Here you will find 17 point defects in crystals that contain oxygen, each with its maximum gap near the Fermi level and maximum atomic spin moment. None of these values are measured. They come from mBJ calculations run in VASP. Before these calculations, all structures had been relaxed with r2SCAN.

| crystal | crystal structure | defect | max. gap near the Fermi level (eV) | max. spin moment of an atom (μB) |
|---|---|---|---|---|
| HfO2 | Pca2_1 | Mg-doped, cell of 24 atoms | 3.1 | 0.8 |
| WO3 | P4/nmm | 25% Fe | 0.7 | 1.2 |
| Zr2HfTiO8 | I-42m | Zr vacancy, cell of 23 atoms | 1.3 | 0.8 |
| Cu2GeO4 | I4_1/amd | S-doped, cell of 28 atoms | 2.2 | 0.8 |
| LuScTa2O8 | P2 | Zr-doped, cell of 24 atoms | 4.6 | 0.4 |
| Li2TaSbO6 | R3 | Hf-doped, cell of 40 atoms | 4.2 | 0.2 |
| MgZnO2 | R-3m | Zn vacancy, cell of 27 atoms | 4.5 | 0.2 |
| LaYNb2O8 | C2 | Nb vacancy (site 2 of 2), cell of 23 atoms | 2.1 | 0.5 |
| Al2O3 | R-3c | Ti-doped, cell of 40 atoms | 4.5 | 0.9 |
| MgO2 | Pa-3 | Sc-doped, cell of 48 atoms | 4.8 | 0.3 |
| MgSiO3 | R3c | F-doped, cell of 40 atoms | 3.6 | 0.4 |
| BPO4 | I-4 | Sn-doped, cell of 30 atoms | 5.9 | 0.2 |
| LiCrO2 | R-3m | P-doped, cell of 28 atoms | 1.4 | 2.7 |
| Mg5ZnO6 | P31m | Mg vacancy (site 2 of 2), cell of 35 atoms | 3.6 | 0.5 |
| YNbO4 | P2/c | W-doped, cell of 24 atoms | 3.1 | 0.8 |
| GeSn3O8 | Pmmm | P-doped, cell of 24 atoms | 1.3 | 0.4 |
| Mg2SiGeO6 | R3 | In-doped, cell of 40 atoms | 5.6 | 0.1 |

The maximum gap near the Fermi level ranges from 0.7 eV for WO3 with 25% Fe to 5.9 eV for Sn-doped BPO4. Across the table, a larger maximum atomic spin moment tends to go with a smaller maximum gap near the Fermi level. Ti-doped Al2O3 and P-doped GeSn3O8 are an example where the tendency fails: the maximum atomic spin moment of Ti-doped Al2O3 is larger (0.9 μB against 0.4 μB), and still its maximum gap near the Fermi level, 4.5 eV, is larger than the 1.3 eV found for P-doped GeSn3O8. Of the crystals in the table, 5 contain magnesium. Their maximum gap near the Fermi level averages 4.4 eV, while the other crystals average 2.9 eV.